A look at mean nearest-neighbour distance, ionisation energy, electron affinity and surface energy in films with (100) faces

Here are 6 films with (100) faces, with their mean nearest-neighbour distance, ionisation energy, electron affinity and surface energy as calculated with PW91 using SIESTA 5.4.2.

```
crystal        crystal structure    film  mean nearest-neighbour distance (Å)  ionisation energy (eV)  electron affinity (eV)  surface energy (J/m²)
Al2O3(100)                  C2/m  11.6 Å                                1.805                   7.122                   2.831                    0.8
MnO2(100)                 rutile   4.5 Å                                1.825                   6.571                   6.504                    1.0
SnO2(100)                 rutile   7.2 Å                                2.078                   7.737                   6.552                    1.1
CuSbS2(100)                 Pnma   9.2 Å                                2.382                   4.598                   4.187                    0.4
MgZnTe2(100)              Pmn2_1   8.9 Å                                2.689                   5.604                   3.167                    0.3
Na5I2Cl3(100)               C2/m  12.3 Å                                2.796                   6.639                   2.754                    0.3
```

On average, the surface energy comes to 1.0 J/m² for the 3 crystals that contain oxygen, and to 0.3 J/m² for the rest. As a rule, electron affinity and surface energy rise together in this table. CuSbS2(100) and Al2O3(100) go against this tendency. CuSbS2(100) has the larger electron affinity (4.187 eV against 2.831 eV), yet its surface energy is lower than that of Al2O3(100): 0.4 J/m² compared with 0.8 J/m².